**Mean nearest-neighbour distance and maximum atomic spin moment of films with (110) faces: calculated values**

Listed below are 18 films with (110) faces with their mean nearest-neighbour distance and maximum atomic spin moment. These are calculated values, obtained with PBE in Quantum ESPRESSO.

\begin{tabular}{lrrrr}
\hline
crystal & crystal structure & film & mean nearest-neighbour distance (Å) & max. spin moment of an atom (μB) \\
\hline
Ta2CoMo(110) & Heusler & 4.5 Å & 2.520 & 0.0 \\
Ni2CuIr(110) & Pmmm & 8.5 Å & 2.544 & 0.5 \\
TiCo(110) & CsCl type & 12.7 Å & 2.517 & 0.9 \\
VCrO4(110) & Cmcm & 9.3 Å & 1.739 & 1.9 \\
Co2Pd(110) & I4/mmm & 9.4 Å & 2.439 & 2.0 \\
Ti2CrN3(110) & I4/mmm & 6.3 Å & 2.031 & 2.4 \\
Fe(110) & bcc & 6.0 Å & 2.454 & 2.7 \\
Fe2CoNi(110) & P4/mmm & 4.1 Å & 2.379 & 2.9 \\
Fe2CoPd(110) & P4/mmm & 7.8 Å & 2.467 & 3.0 \\
MnAl2Cu(110) & P4/mmm & 4.0 Å & 2.543 & 3.2 \\
FeRh(110) & CsCl type & 4.3 Å & 2.522 & 3.3 \\
Mn2ZnAl(110) & P4/mmm & 5.8 Å & 2.605 & 3.3 \\
MnAlCoCu(110) & P4mm & 6.3 Å & 2.473 & 3.5 \\
Mn3Zn2Al(110) & P4/mmm & 7.8 Å & 2.611 & 3.5 \\
MnNi(110) & CsCl type & 4.1 Å & 2.447 & 3.6 \\
MnNi2Ge(110) & Heusler & 6.2 Å & 2.461 & 3.7 \\
MnNi2(110) & I4/mmm & 7.5 Å & 2.436 & 3.7 \\
Cs2TlFeF6(110) & Fm-3m & 13.3 Å & 2.239 & 3.9 \\
\hline
\end{tabular}

Of the crystals in the table, Mn3Zn2Al(110) has the largest mean nearest-neighbour distance, at 2.611 Å, and VCrO4(110) has the smallest mean nearest-neighbour distance, at 1.739 Å. There is no evident connection between the mean nearest-neighbour distance and the maximum atomic spin moment among these crystals. Although the mean nearest-neighbour distance of TiCo(110) and that of MnAl2Cu(110) are almost equal, at 2.517 Å and 2.543 Å, their maximum atomic spin moment differs clearly: 0.9 μB against 3.2 μB.